The following table gives 8 crystals that contain niobium together with their volume per atom and density, as obtained from PBEsol calculations run in VASP 6.6.1. The mean atomic mass in the table is not a calculated result. It follows directly from the chemical formula.

```
crystal             volume per atom (Å³)  density (g/cm³)  mean atomic mass (u)
Sc5Nb (Pmm2)                      21.940             4.01                 52.95
Li2NbSe2 (P-4m2)                  20.490             4.29                 52.95
K2TaNbO6 (Imm2)                   12.735             5.84                 44.80
Nb3Si3C5 (Cm)                     10.517             6.07                 38.46
CaLa2NbO6 (P2_1/c)                13.831             6.08                 50.68
Sr4HfNb3O12 (P-1)                 13.016             6.38                 49.98
Nb2RuN3 (P-62m)                   10.400             8.75                 54.82
NbIr2RuO8 (Cmm2)                  10.863             9.00                 58.87
```

Crystals with a higher density tend to have a smaller volume per atom, although the trend is not strict. Look at CaLa2NbO6 and K2TaNbO6 to see that the rule is not strict: CaLa2NbO6 has a higher density (6.08 g/cm³ against 5.84 g/cm³), but a larger volume per atom (13.831 Å³ against 12.735 Å³). At first sight it may seem odd that CaLa2NbO6 is denser than K2TaNbO6 even though it has the larger volume per atom. The explanation is that its atoms are heavier on average, 50.68 u against 44.80 u, and density is the mean atomic mass divided by the volume per atom. Comparing Sr4HfNb3O12 with Nb3Si3C5 gives another counterexample. The density of Sr4HfNb3O12, at 6.38 g/cm³, is higher than the 6.07 g/cm³ of Nb3Si3C5, whereas its volume per atom, at 13.016 Å³, is larger than the 10.517 Å³ found for Nb3Si3C5. Sr4HfNb3O12 has the larger volume per atom, yet it is denser than Nb3Si3C5. The reason lies in the mass: the atoms of Sr4HfNb3O12 weigh 49.98 u on average, those of Nb3Si3C5 only 38.46 u. Since density is mean atomic mass over volume per atom, this difference in mass decides the comparison. At one end of the range is NbIr2RuO8, whose density is highest in the table at 9.00 g/cm³, and at the other end is Sc5Nb, whose density is lowest, at 4.01 g/cm³.